## Band gaps across a set of crystals that contain phosphorus

For 12 crystals that contain phosphorus, the table gives the band gaps obtained from PBE+D3 calculations in PySCF 2.15.1. All calculations start from structures previously relaxed with PBEsol. The mean atomic mass is not a calculated result but follows from the formula.

| crystal | structure | mean atomic mass (u) | band gap (eV) |
|---|---|---|---|
| AlCuBi2P2 | C2 | 95.1 | 0.0 |
| AlTlAsP | P3m1 | 84.3 | 0.0 |
| AlIn6Sb4P3 | R3m | 92.6 | 0.0 |
| In2CuPS2 | I-4m2 | 64.7 | 0.0 |
| GaBP2 | P-4m2 | 35.6 | 0.4 |
| GaB3P4 | P-43m | 28.3 | 0.4 |
| InP | zinc blende | 72.9 | 0.6 |
| AlCuAs2P2 | C2 | 50.4 | 0.9 |
| Ga3BP4 | P-43m | 43.0 | 1.2 |
| Au6AsPS6 | R3 | 105.7 | 1.4 |
| Au3PS3 | R3c | 102.6 | 1.5 |
| AlInP2 | P-4m2 | 50.9 | 1.7 |

Between the band gap and the mean atomic mass, no clear relation can be seen in these results. As is usual for PBE+D3, the calculated band gaps tend to be smaller than measured ones.